## Degree of spin polarisation near the Fermi level and density of states near the Fermi level of crystals that contain sulfur

Calculations with r2SCAN in VASP give the degree of spin polarisation near the Fermi level and density of states near the Fermi level for the 7 crystals that contain sulfur in the table below. We did not relax the structures with the same method: that step had already been done with PBE. We include the mean atomic mass for reference. It comes from the chemical formula, not from the calculations.

| crystal | structure | degree of spin polarisation (%) | mean atomic mass (u) | DOS within 0.2 eV of the Fermi level (states/eV per atom) |
|---|---|---|---|---|
| FeBiAsS | P4/nmm | 10 | 93 | 0.4 |
| CrAgWS4 | P2/m | 70 | 67 | 0.3 |
| FeS | zinc blende | 24 | 44 | 0.7 |
| BaRuSO2 | P4/mmm | 51 | 60 | 0.3 |
| VPbSO2 | P4/mmm | 84 | 64 | 0.3 |
| FeAgSO | R3m | 13 | 53 | 0.7 |
| LiTiS2 | R-3m | 52 | 30 | 0.3 |

- On the whole, the density of states near the Fermi level is lower where the degree of spin polarisation near the Fermi level is higher, although this is a tendency and not a strict rule.
- One exception: FeS has a higher degree of spin polarisation near the Fermi level than FeBiAsS (24 % against 10 %), while its density of states near the Fermi level is higher (0.7 states/eV per atom against 0.4 states/eV per atom).
- Of the crystals in the table, 3 contain iron. Their mean degree of spin polarisation near the Fermi level is 16 %, while that of the others is 64 %.
- The degree of spin polarisation near the Fermi level is highest for VPbSO2, at 84 %, and lowest for FeBiAsS, at 10 %.